**Crystals that contain strontium: calculated formation energy, maximum zone-centre phonon frequency without LO shift, Young's modulus and bulk modulus**

All entries in the table below, the formation energy, maximum zone-centre phonon frequency without LO shift, Young's modulus and bulk modulus of 6 crystals that contain strontium, are results of calculations with MACE-MPA-0 performed in MACE 0.3.16.

| crystal | formation energy (eV/atom) | max. phonon at Γ, no LO shift (cm⁻¹) | Young's modulus (GPa) | bulk modulus (GPa) |
|---|---|---|---|---|
| BaSrHfTiO6 (F-43m) | -3.3832 | 780.25 | 244.6 | 165.8 |
| Sr5Sb3O12 (P-1) | -2.3946 | 709.71 | 145.7 | 108.4 |
| Sr3NbRu2O9 (Cmmm) | -2.2898 | 694.24 | 159.4 | 154.3 |
| BaSrAl2As2 (Pm) | -0.6030 | 263.70 | 51.8 | 43.2 |
| Sr3GaO (Pm-3m) | -1.2753 | 198.99 | 63.9 | 36.7 |
| BaSrSb (Imm2) | -0.8357 | 108.72 | 39.0 | 26.4 |

The formation energy is highest for BaSrAl2As2 (-0.6030 eV/atom) and lowest for BaSrHfTiO6 (-3.3832 eV/atom). As a rule, crystals with a higher Young's modulus tend to have a lower formation energy, though the tendency is not strict. Compare Sr3NbRu2O9 with Sr5Sb3O12. Although Sr3NbRu2O9 has the higher Young's modulus (159.4 GPa versus 145.7 GPa), its formation energy of -2.2898 eV/atom is higher than that of Sr5Sb3O12, which is -2.3946 eV/atom.